# Crystals of space group Cc that contain sulfur: band gaps

Below you'll find band gaps of 13 crystals of space group Cc that contain sulfur, as calculated with PBEsol in Quantum ESPRESSO. The column for mean atomic mass doesn't depend on the calculations at all, only on the formula.

| crystal | mean atomic mass (u) | band gap (eV) |
|---|---|---|
| MgAg2GeTeS3 | 67.1 | 0.69 |
| GeSeS | 61.2 | 1.81 |
| Hg2SeS | 128.1 | 0.00 |
| Cu2GeS3 | 49.3 | 0.15 |
| BaSeS | 82.8 | 0.92 |
| Li2GeS3 | 30.4 | 2.48 |
| SiS2 | 30.7 | 2.63 |
| Li2CS2O | 17.7 | 1.85 |
| ZnSiS3 | 37.9 | 2.44 |
| Si2CSO | 23.2 | 2.65 |
| Cu2SnS3 | 57.0 | 0.00 |
| Cd4SiS6 | 60.9 | 1.40 |
| Al2S3 | 30.0 | 2.81 |

Splitting the table, the 4 crystals that contain silicon average 2.28 eV in band gap, and the others 1.19 eV. Crystals with a higher mean atomic mass mostly have a smaller band gap, though not in every case. Against the tendency, BaSeS and Cu2SnS3 stand the other way round in band gap: BaSeS has the higher mean atomic mass (82.8 u vs. 57.0 u), but a band gap of 0.92 eV, which is larger than 0.00 eV.